# Films with (010) faces: net spin moment per atom and density of states near the Fermi level

Here I have collected net spin moment per atom and density of states near the Fermi level for 16 films with (010) faces. All values were calculated with r2SCAN, using the unnamed code. The structures used here come from earlier relaxations with PBE.

```
crystal	crystal structure	film	net moment per atom (μB)	DOS within 0.2 eV of the Fermi level (states/eV per atom)
MnFe3(010)	Cmmm	4.0 Å	2.74	1.33
MnFe2Co(010)	Imm2	8.1 Å	2.72	0.80
Fe3Co(010)	Cmmm	4.0 Å	2.62	0.73
Fe6CoPd(010)	–	8 Å, Pd at the surface	2.40	0.72
Fe2CoPt(010)	Immm	8.5 Å	2.10	0.70
MnCuAs(010)	Pnma	3.7 Å	1.58	0.49
Mn2Fe3B5(010)	–	7 Å, Mn at the surface	1.15	0.43
FeB(010)	Pnma	5.9 Å	1.02	0.54
MnZnPd4(010)	P2_1/m	4.1 Å	0.83	0.38
Fe3Co2B5(010)	–	7 Å, Co at the surface	0.76	0.48
Mn2WB4(010)	Immm	7.7 Å	0.70	0.36
TiRuO4(010)	Cmmm	13.3 Å	0.33	0.31
Ti2CuSi(010)	–	7 Å, Cu at the surface	0.32	0.79
ZrHf2TiSi4(010)	–	11 Å, Ti at the surface	0.19	0.48
TiNi4Si2Ge(010)	–	12 Å, Ti at the surface	0.12	0.45
Al6CoIr5(010)	Cmmm	19.1 Å	0.06	0.24
```

On the whole, the density of states near the Fermi level rises with the net spin moment per atom: where the net spin moment per atom is larger, the density of states near the Fermi level is mostly higher too. Mn2Fe3B5(010) and Ti2CuSi(010) go against this tendency. Mn2Fe3B5(010) has the larger net spin moment per atom (1.15 μB against 0.32 μB), yet its density of states near the Fermi level is lower (0.43 states/eV per atom against 0.79 states/eV per atom). The 8 crystals that contain iron have a mean net spin moment per atom of 1.94 μB, the others one of 0.52 μB. The largest net spin moment per atom in the table belongs to MnFe3(010) (2.74 μB), the smallest to Al6CoIr5(010) (0.06 μB).